Defect formation energy and density of states near the Fermi level of oxygen interstitials

We run r2SCAN calculations in VASP on 12 oxygen interstitials and collect their defect formation energy and density of states near the Fermi level in the table below.

\begin{tabular}{lrrrr}
\hline
crystal & crystal structure & defect & defect formation energy (eV) & DOS within 0.4 eV of the Fermi level (states/eV per atom) \\
\hline
NbVC2 & R-3m & O interstitial, cell of 29 atoms & 2.0 & 0.401 \\
W3Mo5N8 & Pm & O interstitial, cell of 33 atoms & 2.9 & 0.366 \\
TaSi2 & P6\_222 & O interstitial, cell of 28 atoms & 0.1 & 0.264 \\
TiAlIr2 & P4/mmm & O interstitial, cell of 33 atoms & -0.3 & 0.322 \\
HfNbC2 & R-3m & O interstitial, cell of 29 atoms & 1.1 & 0.240 \\
Ta8W & I4/mmm & O interstitial, cell of 28 atoms & -3.2 & 0.955 \\
AuSn4 & C2/c & O interstitial, cell of 31 atoms & -2.0 & 0.369 \\
ZrTa4C5 & C2/m & O interstitial, cell of 31 atoms & 1.5 & 0.256 \\
OsMo3 & Pm-3n & O interstitial, cell of 33 atoms & -0.1 & 0.849 \\
YbSi & Cmcm & O interstitial, cell of 33 atoms & -4.8 & 0.255 \\
IrO2 & P4\_2/mnm & O interstitial, cell of 25 atoms & 5.0 & 0.454 \\
La & fcc & O interstitial, cell of 37 atoms & -6.0 & 1.516 \\
\hline
\end{tabular}

- The O interstitial in IrO2 has the highest defect formation energy in the table, 5.0 eV, and the O interstitial in La has the lowest, -6.0 eV.
- We find no clear link between density of states near the Fermi level and defect formation energy across this table.
- With 0.366 states/eV per atom for the O interstitial in W3Mo5N8 and 0.369 states/eV per atom for the O interstitial in AuSn4, the density of states near the Fermi level barely differs, yet we get 2.9 eV and -2.0 eV for the defect formation energy.

We treat all defects as neutral, and we take their energies for atoms exchanged with the pure elements.